### Computed volume per atom, effective electron mass and band gap in crystals that contain magnesium

This table holds 15 crystals that contain magnesium. The volume per atom, effective electron mass and band gap shown for each were calculated with PBEsol in VASP 6.6.1.

| crystal | volume per atom (Å³) | electron mass (mₑ) | band gap (eV) |
|---|---|---|---|
| Mg2ZnN2 (P-3m1) | 11.2 | 0.11 | 0.752 |
| Mg3Hg2O5 (R-3m) | 11.3 | 0.17 | 0.338 |
| MgZn2CdO4 (Ima2) | 13.5 | 0.19 | 0.883 |
| Mg3TeSe2 (P3m1) | 28.4 | 0.19 | 1.581 |
| Mg2ZnCdS3O (Pm) | 19.5 | 0.21 | 1.221 |
| Mg5Cd3S8 (Cmm2) | 23.3 | 0.22 | 2.231 |
| SrMg2N2 (P4mm) | 16.2 | 0.22 | 1.158 |
| Mg2CdO3 (C2/m) | 10.7 | 0.26 | 1.926 |
| Mg5PbSe3S3 (Cm) | 25.8 | 0.34 | 2.000 |
| Mg3Be2O5 (Imm2) | 9.5 | 0.39 | 4.054 |
| Mg3Zn2SnO6 (Cm) | 12.9 | 0.44 | 1.081 |
| Mg2ScAl3O8 (R-3m) | 10.1 | 0.44 | 4.457 |
| MgZrN2 (Ima2) | 17.3 | 0.49 | 0.333 |
| MgZnF4 (Cmmm) | 11.3 | 0.50 | 4.773 |
| MgHg7O8 (Cm) | 16.2 | 0.59 | 0.320 |

I find no clear connection between band gap and volume per atom among these crystals. Of all entries, MgZnF4 has the largest band gap, at 4.773 eV, and MgHg7O8 the smallest, at 0.320 eV.

Measured band gaps are usually larger than those calculated with PBEsol.